Table of longitudinal speed of sound, minimum optical phonon frequency and transverse speed of sound for 14 crystals of space group Imm2. The calculations were done in SevenNet with SevenNet-l3i5.

\begin{tabular}{lrrr}
\hline
crystal & longitudinal speed of sound (km/s) & min. optical phonon at Γ (cm⁻¹) & transverse speed of sound (km/s) \\
\hline
FeCoNi & 5.9 & 168.1 & 2.8 \\
YScInN3 & 6.8 & 123.0 & 3.8 \\
ZrHfCrN3 & 6.2 & 102.0 & 3.3 \\
Zr3HfNbN5 & 6.9 & 94.4 & 3.6 \\
NbIr2RuO8 & 6.1 & 85.0 & 2.7 \\
CoCu3Ag & 4.4 & 70.5 & 2.0 \\
TiTaWC3 & 6.5 & 68.7 & 3.4 \\
AlIn2P2N & 5.2 & 67.5 & 2.5 \\
YNbO4 & 6.3 & 60.6 & 2.4 \\
Ga2In3As5 & 4.0 & 48.0 & 2.2 \\
Ge7Sn3 & 3.8 & 44.8 & 1.8 \\
Ca3Al2GaSb & 4.4 & 42.9 & 2.4 \\
MoSnTe2S2 & 2.2 & 29.0 & 1.1 \\
Co3Pd & 5.2 & 24.5 & 2.5 \\
\hline
\end{tabular}

Transverse speed of sound and minimum optical phonon frequency tend to go up together here: where the transverse speed of sound is higher, the minimum optical phonon frequency is mostly higher as well. Compare Co3Pd with CoCu3Ag: transverse speed of sound is 2.5 km/s and 2.0 km/s, minimum optical phonon frequency is 24.5 cm⁻¹ and 70.5 cm⁻¹. So Co3Pd has the higher transverse speed of sound but the lower minimum optical phonon frequency. Zr3HfNbN5 also goes against the trend when compared with FeCoNi. It has the higher transverse speed of sound, 3.6 km/s to 2.8 km/s, and still its minimum optical phonon frequency of 94.4 cm⁻¹ is lower than the 168.1 cm⁻¹ found for FeCoNi. FeCoNi comes out with the highest minimum optical phonon frequency, 168.1 cm⁻¹. The lowest minimum optical phonon frequency belongs to Co3Pd, at 24.5 cm⁻¹.